A table of Fermi velocities for crystals that contain tin

For 17 crystals that contain tin, the Fermi velocities were computed with LDA in GPAW, and the results appear in the table. The atomic positions and cells came from an earlier relaxation with PBE. The mean atomic mass in the table was not a result of the calculations. It followed directly from the chemical formula.

| crystal | structure | mean Fermi velocity (×10⁵ m/s) | mean atomic mass (u) |
|---|---|---|---|
| GeSn | NiAs type | 9.77 | 96 |
| SiSn | NiAs type | 9.48 | 73 |
| SiSn | P2/c | 9.28 | 73 |
| NiCuPdSn | F-43m | 7.01 | 87 |
| GeSn2C | Pmm2 | 6.13 | 81 |
| Ni2CuSn | F-43m | 6.00 | 75 |
| GeSnPbC | Pmm2 | 5.98 | 103 |
| Ni2PdSn | Heusler | 5.62 | 86 |
| CdSnTeSe | R3m | 4.98 | 109 |
| MnPtSn | half-Heusler | 4.80 | 123 |
| TaGeSnC | Pmm2 | 4.51 | 96 |
| NbGeSnC | Pmm2 | 4.30 | 74 |
| GeSn2C | P3m1 | 3.90 | 81 |
| ZnCoNiSn | P4mm | 3.58 | 75 |
| Mn2WSn | Heusler | 2.77 | 103 |
| Mn2FeSn | Heusler | 2.65 | 71 |
| Ti3Sn | Cu3Au type | 1.86 | 66 |

The highest Fermi velocity belonged to GeSn (9.77 ×10⁵ m/s), the lowest to Ti3Sn (1.86 ×10⁵ m/s). The mean atomic masses did not follow the Fermi velocities in any evident way. The 3 crystals that contain manganese had a mean Fermi velocity of 3.41 ×10⁵ m/s, the rest one of 5.89 ×10⁵ m/s. Similar Fermi velocities did not mean similar mean atomic masses: Ni2CuSn and GeSnPbC had 6.00 ×10⁵ m/s and 5.98 ×10⁵ m/s, but 75 u and 103 u.